Densities of states near the Fermi level of crystals that contain silver

We calculated the densities of states near the Fermi level of 14 crystals that contain silver. The method was AM05. The program was Elk 10.4.9. The results are collected in the table below. The crystal structures were relaxed before these calculations. This was done with another method, r2SCAN. The average atomic mass is given for reference. It follows from the formula of each crystal.

| crystal | structure | mean atomic mass (u) | DOS within 0.2 eV of the Fermi level (states/eV per atom) |
|---|---|---|---|
| ScAg | P4/nmm | 76.41 | 1.39 |
| TaAg | P4/nmm | 144.41 | 0.84 |
| TiAg | P4/nmm | 77.87 | 0.60 |
| ZrAg | P4/nmm | 99.55 | 0.58 |
| HfAg | P4/nmm | 143.18 | 0.53 |
| Ag4TeSe5 | I4/m | 95.39 | 0.50 |
| Mg2AgGe | F-43m | 57.28 | 0.48 |
| AgAu3Se2 | R-3m | 142.79 | 0.47 |
| InCu2Ag | Pm | 87.45 | 0.32 |
| Cu3Ag2 | R-3m | 81.28 | 0.29 |
| CdAg | CsCl type | 110.14 | 0.26 |
| Cu2AgSn | Pm | 88.42 | 0.25 |
| ZnAg | CsCl type | 86.62 | 0.25 |
| SrAgO2 | P4/mmm | 56.87 | 0.16 |

We looked for a connection between the density of states near the Fermi level and the mean atomic mass. In this table, none is clearly visible. Let us start with the density of states near the Fermi level. ScAg has the highest density of states near the Fermi level in the table, at 1.39 states/eV per atom. SrAgO2 has the lowest, at 0.16 states/eV per atom. Here one element moves down its group: TiAg 0.60 states/eV per atom, ZrAg 0.58 states/eV per atom, HfAg 0.53 states/eV per atom. The density of states near the Fermi level becomes smaller with every step.